Listed below are the ionisation energy and band gap of 6 films with (10-10) faces, as calculated using rev-vdW-DF2 and the VASP code. The crystal structures had previously been relaxed with PBEsol.

```
crystal,crystal structure,film,ionisation energy (eV),band gap (eV)
ZnSe(10-10),wurtzite,13.8 Å,5.78,1.6
MgZnO2(10-10),R-3m,5.2 Å,4.24,0.6
SiC(10-10),P6_3mc,"5.3 Å, H-capped",5.31,3.2
Sc2InN3(10-10),P-3m1,14.0 Å,3.97,0.2
ZnTe(10-10),wurtzite,14.8 Å,5.25,1.5
Sc2GaN3(10-10),P-3m1,10.8 Å,4.58,1.1
```

Of all entries, SiC(10-10) shows the largest band gap, 3.2 eV, and Sc2InN3(10-10) the smallest, 0.2 eV. The ionisation energy tends to be higher where the band gap is larger, although the trend is not strict. An exception is SiC(10-10): its band gap (3.2 eV) is larger than that of ZnSe(10-10) (1.6 eV), yet its ionisation energy (5.31 eV) is lower than that of ZnSe(10-10) (5.78 eV).